Calculated formation energy, mean nearest-neighbour distance and density of crystals that contain germanium

Calculated formation energy, mean nearest-neighbour distance and density for 20 crystals that contain germanium are given in the table. The calculations used PET-OMAD-S as implemented in UPET 0.3.1. The mean atomic mass requires no calculation beyond the formula itself.

```
crystal,structure,formation energy (eV/atom),mean nearest-neighbour distance (Å),mean atomic mass (u),density (g/cm³)
HfSi3Ge2N8,Pm,-0.855,1.7783,37,5.164
NbSi5Ge3C3,P3m1,0.284,2.0582,41,4.347
Zn2Ge2N3Cl3,R3,-0.337,2.0643,42,4.887
Si4GeC,C222_1,0.085,2.0757,33,3.348
Si4Ge3C,P-43m,0.164,2.1350,43,3.967
SiGe,I2_12_12_1,0.009,2.3777,50,3.937
SiGe2,P3m1,0.011,2.4053,58,4.420
Pd2SiGe,P2_1/c,-0.575,2.4537,78,8.591
HfSiGe2,P-4m2,0.350,2.4553,88,6.090
V5Ge3,I4/mcm,-0.440,2.4679,59,7.333
PdPtGe,Pm,-0.487,2.5025,125,13.889
LaSc3Si4Ge4,C222,-0.462,2.5457,56,4.913
Sc2GeTeSeS2,Imm2,-1.181,2.5795,62,4.521
Ge9Sn4Pb3,P3m1,0.167,2.6172,109,6.280
Ti2SiGe,Pmmm,-0.571,2.6193,49,5.504
Ge2SnPb,P-4m2,0.157,2.6795,118,6.498
YAlGe,Cmcm,-0.719,2.7670,63,5.271
Sc2GeTe2Se2,I-4m2,-0.989,2.7689,82,5.344
Ge3TeSe2,Immm,-0.175,2.7943,84,6.079
BaGe,NiAs type,-0.082,3.3708,105,5.010
```

As a rule, though not without exceptions, a higher mean atomic mass goes together with a higher density in this table. Compare BaGe with V5Ge3. The mean atomic mass is 105 u for BaGe and 59 u for V5Ge3, so it is higher for BaGe, yet the density of BaGe, 5.010 g/cm³, is lower than the 7.333 g/cm³ of V5Ge3. The lower density of BaGe follows entirely from the space its atoms occupy. Its volume per atom is 34.793 Å³, against 13.376 Å³ for V5Ge3, and this more than compensates for the higher mean atomic mass, density being mean atomic mass divided by volume per atom. SiGe and HfSi3Ge2N8 do not follow the tendency either. For SiGe the mean atomic mass is higher (50 u, as opposed to 37 u for HfSi3Ge2N8), whereas its density is lower, 3.937 g/cm³ compared with 5.164 g/cm³. Although its atoms are heavier, SiGe is the less dense of the two. The reason is its larger volume per atom, 21.241 Å³ compared with 11.946 Å³ for HfSi3Ge2N8, since density is mean atomic mass over volume per atom.